For 18 crystals that contain germanium I computed volume per atom and density at the PET-MAD-S 1.6 level in UPET. The table gives the values.

\begin{tabular}{lrrr}
\hline
crystal & structure & volume per atom (Å³) & density (g/cm³) \\
\hline
MoGeS4 & Imma & 20.0 & 4.11 \\
NiPtGe2 & Pmc2\_1 & 14.9 & 11.15 \\
Ge3Sn3N8 & Pm & 14.5 & 5.62 \\
Zr3Ge3N8 & R3 & 12.6 & 5.69 \\
Ba4Mg2In2SiGe3 & Fmm2 & 31.1 & 4.78 \\
K2Hg3Ge2S8 & C2 & 26.5 & 4.52 \\
Sc2GeTe4 & R-3m & 32.5 & 4.91 \\
Ge4Te2SeS & Pmm2 & 25.0 & 5.46 \\
NaAgGeS3 & P2\_1 & 23.7 & 3.49 \\
Hf2Si3GeN8 & Cm & 10.4 & 7.17 \\
Si2GeSn5 & I-42m & 29.6 & 5.06 \\
Si3Ge2 & R-3m & 21.1 & 3.61 \\
ZrTaSi2Ge2 & C2 & 16.2 & 8.12 \\
NiPtGe2 & Pmn2\_1 & 15.0 & 11.04 \\
PdGe & NiAs type & 17.0 & 8.76 \\
MoSiGe & I4mm & 14.1 & 7.71 \\
GeAs & rock salt & 19.4 & 6.32 \\
Ge3Sn & P3m1 & 26.1 & 5.35 \\
\hline
\end{tabular}

Of all the crystals, NiPtGe2 (Pmc2_1) has the highest density, at 11.15 g/cm³, and NaAgGeS3 has the lowest, at 3.49 g/cm³. Crystals with a higher density mostly have a smaller volume per atom. An exception is Sc2GeTe4: its density (4.91 g/cm³) is higher than that of NaAgGeS3 (3.49 g/cm³), yet its volume per atom (32.5 Å³) is larger than that of NaAgGeS3 (23.7 Å³). Sc2GeTe4 has the larger volume per atom but is still denser than NaAgGeS3. The reason is the mass: its atoms weigh 96 u on average, against 50 u for NaAgGeS3, and density is mean atomic mass divided by volume per atom. I separated the 4 crystals that contain sulfur from the rest. Their mean density is 4.39 g/cm³, that of the rest 6.81 g/cm³.

Some of these crystals exist only on paper, and calculations like these do not show whether they can all be made.